The table lists mean nearest-neighbour distance and density of states near the Fermi level for 13 sheets that contain molybdenum, calculated with PBE in Quantum ESPRESSO.

```json
[
  {"crystal": "CrMoPb2Te6", "mean nearest-neighbour distance (Å)": 2.81, "DOS within 0.2 eV of the Fermi level (states/eV per atom)": 0.71},
  {"crystal": "ZrMoTe2Se2", "mean nearest-neighbour distance (Å)": 2.67, "DOS within 0.2 eV of the Fermi level (states/eV per atom)": 0.64},
  {"crystal": "ZrMoS4", "mean nearest-neighbour distance (Å)": 2.46, "DOS within 0.2 eV of the Fermi level (states/eV per atom)": 0.60},
  {"crystal": "ReMoS4", "mean nearest-neighbour distance (Å)": 2.40, "DOS within 0.2 eV of the Fermi level (states/eV per atom)": 0.55},
  {"crystal": "ReMoSeS3", "mean nearest-neighbour distance (Å)": 2.42, "DOS within 0.2 eV of the Fermi level (states/eV per atom)": 0.55},
  {"crystal": "HfMoSe4", "mean nearest-neighbour distance (Å)": 2.59, "DOS within 0.2 eV of the Fermi level (states/eV per atom)": 0.53},
  {"crystal": "VMoS4", "mean nearest-neighbour distance (Å)": 2.37, "DOS within 0.2 eV of the Fermi level (states/eV per atom)": 0.53},
  {"crystal": "Ti2MoSn2Se10", "mean nearest-neighbour distance (Å)": 2.58, "DOS within 0.2 eV of the Fermi level (states/eV per atom)": 0.49},
  {"crystal": "NbMoS4", "mean nearest-neighbour distance (Å)": 2.43, "DOS within 0.2 eV of the Fermi level (states/eV per atom)": 0.48},
  {"crystal": "MoS2", "mean nearest-neighbour distance (Å)": 2.41, "DOS within 0.2 eV of the Fermi level (states/eV per atom)": 0.48},
  {"crystal": "TiMo2Se3S3", "mean nearest-neighbour distance (Å)": 2.46, "DOS within 0.2 eV of the Fermi level (states/eV per atom)": 0.43},
  {"crystal": "ReMoTe4", "mean nearest-neighbour distance (Å)": 2.72, "DOS within 0.2 eV of the Fermi level (states/eV per atom)": 0.37},
  {"crystal": "CrMoGe2Te6", "mean nearest-neighbour distance (Å)": 2.63, "DOS within 0.2 eV of the Fermi level (states/eV per atom)": 0.24}
]
```

In this set, the mean nearest-neighbour distance does not follow the density of states near the Fermi level in any clear way. The mean nearest-neighbour distance ranges from 2.37 Å for VMoS4 to 2.81 Å for CrMoPb2Te6.